Calculated distance to the site's neighbours and change in volume per atom for point defects in crystals that contain tin

Listed below are 13 point defects in crystals that contain tin with their distance to the site's neighbours and change in volume per atom, all calculated in UPET 0.3.1 with PET-OMat-S.

| crystal | crystal structure | defect | mean distance to neighbours (Å) | change in volume (%) |
|---|---|---|---|---|
| FeCu2SnS4 | Fmm2 | Al-doped, cell of 32 atoms | 2.297 | −1.9 |
| Ag8SnSe6 | Pmn2_1 | Co-doped, cell of 30 atoms | 2.431 | −1.8 |
| CdSnPb4Te6 | P-3m1 | Ag-doped, cell of 36 atoms | 3.102 | −1.7 |
| Fe2GeSn | P-6m2 | 11.1% Ga | 2.644 | −1.4 |
| Sn | P6_3/mmc | 3.12% P | 2.715 | −1.0 |
| ZnSnO3 | R-3 | Nb-doped, cell of 40 atoms | 2.047 | −0.2 |
| ScCoSn | Fmmm | 12.5% Ni | 2.723 | 0.0 |
| Si2Ge2Sn | R3m | P-doped, cell of 30 atoms | 2.540 | 0.2 |
| SnSiO4 | P2 | Sb-doped, cell of 36 atoms | 1.940 | 0.4 |
| Si7Sn | Cm | 3.57% Ga | 2.484 | 0.6 |
| SnO2 | rutile | 25% N, +3% biaxial strain in the (001) plane | 2.136 | 1.8 |
| AuSn | NiAs type | 25% Y | 2.962 | 2.5 |
| Si5GeSn2 | R3m | Bi-doped, cell of 32 atoms | 2.733 | 2.9 |

Ag-doped CdSnPb4Te6 has the largest distance to the site's neighbours in the table (3.102 Å). The smallest belongs to Sb-doped SnSiO4 (1.940 Å). No clear link between the change in volume per atom and the distance to the site's neighbours appears in these data. Crystals that contain oxygen, 3 in number, average 2.041 Å in distance to the site's neighbours. The remaining ones average 2.663 Å.